**Phosphorus vacancies: calculated outward shift of the neighbours and maximum shift of a host atom**

We report the outward shift of the neighbours and maximum shift of a host atom of 10 phosphorus vacancies. All values were obtained from r2SCAN calculations performed with VASP.

```json
[
  {"crystal": "Al3In3Sb4P2", "crystal structure": "P3m1", "defect": "P vacancy (site 2 of 2), cell of 35 atoms", "mean outward shift of neighbours (Å)": -0.291, "max. shift of a host atom (Å)": 0.62},
  {"crystal": "In3AsP2", "crystal structure": "P3m1", "defect": "P vacancy (site 1 of 2), cell of 23 atoms", "mean outward shift of neighbours (Å)": -0.192, "max. shift of a host atom (Å)": 0.68},
  {"crystal": "Ca3PI3", "crystal structure": "I4_132", "defect": "P vacancy, cell of 27 atoms", "mean outward shift of neighbours (Å)": 0.097, "max. shift of a host atom (Å)": 0.10},
  {"crystal": "TaNbAsP", "crystal structure": "Cm", "defect": "P vacancy (site 1 of 2), cell of 23 atoms", "mean outward shift of neighbours (Å)": 0.024, "max. shift of a host atom (Å)": 0.07},
  {"crystal": "NbP", "crystal structure": "I4_1md", "defect": "P vacancy, cell of 35 atoms", "mean outward shift of neighbours (Å)": 0.018, "max. shift of a host atom (Å)": 0.05},
  {"crystal": "Al5As3P2", "crystal structure": "R3m", "defect": "P vacancy (site 1 of 2), cell of 39 atoms", "mean outward shift of neighbours (Å)": -0.145, "max. shift of a host atom (Å)": 0.48},
  {"crystal": "Al6P5N", "crystal structure": "P31m", "defect": "P vacancy (site 2 of 2), cell of 35 atoms", "mean outward shift of neighbours (Å)": -0.143, "max. shift of a host atom (Å)": 0.53},
  {"crystal": "GaIn3P4", "crystal structure": "P3m1", "defect": "P vacancy (site 3 of 8), cell of 47 atoms", "mean outward shift of neighbours (Å)": -0.003, "max. shift of a host atom (Å)": 0.50},
  {"crystal": "In5Sb2P3", "crystal structure": "Cm", "defect": "P vacancy (site 3 of 3), cell of 29 atoms", "mean outward shift of neighbours (Å)": -0.153, "max. shift of a host atom (Å)": 0.65},
  {"crystal": "In5As2P3", "crystal structure": "Cm", "defect": "P vacancy (site 1 of 3), cell of 29 atoms", "mean outward shift of neighbours (Å)": -0.177, "max. shift of a host atom (Å)": 0.76}
]
```

The outward shift of the neighbours generally runs counter to the maximum shift of a host atom, being smaller in crystals whose maximum shift of a host atom is larger. One departure from the trend concerns the P vacancy in Ca3PI3 and the P vacancy in NbP: the maximum shift of a host atom of the P vacancy in Ca3PI3 is larger (0.10 Å versus 0.05 Å), yet its outward shift of the neighbours (0.097 Å) is larger than that of the P vacancy in NbP (0.018 Å). Among the crystals considered, the P vacancy in In5As2P3 has the largest maximum shift of a host atom (0.76 Å), while the P vacancy in NbP has the smallest (0.05 Å). Crystals that contain indium, 5 in number, show a mean maximum shift of a host atom of 0.64 Å, whereas the others show a mean of 0.25 Å.